Density and effective hole mass in a set of crystals of space group P3m1 that contain sulfur

The following table gives the density and effective hole mass for 9 crystals of space group P3m1 that contain sulfur. The values are results of PBE calculations run in VASP.

```
crystal	density (g/cm³)	hole mass (mₑ)
Zn6Te2Se3S	5.087	0.21
Zn2TeS	4.875	0.22
Zn2Cd4Se3S3	4.888	0.31
Zn5Hg3S8	5.453	0.32
Mg2Cd4Se5S	4.538	0.34
Be3Cd3Se5S	4.833	0.41
Zn5HgS6	4.697	0.52
Zn5PbS6	4.532	0.56
ZnBeS2	3.325	0.56
```

The highest density in the table belongs to Zn5Hg3S8 (5.453 g/cm³), whereas the lowest density is found for ZnBeS2 (3.325 g/cm³). Crystals with a higher density tend to have a smaller effective hole mass, although the relation is not strict. Against this tendency, Zn5Hg3S8 has a higher density than Zn2TeS (5.453 g/cm³ and 4.875 g/cm³) but a larger effective hole mass (0.32 mₑ and 0.22 mₑ). The crystals Zn2TeS and Be3Cd3Se5S have nearly the same density (4.875 g/cm³ and 4.833 g/cm³) but clearly different values of effective hole mass (0.22 mₑ and 0.41 mₑ).

Calculations of this kind do not show whether all of these crystals can be made. Some of them exist only on paper.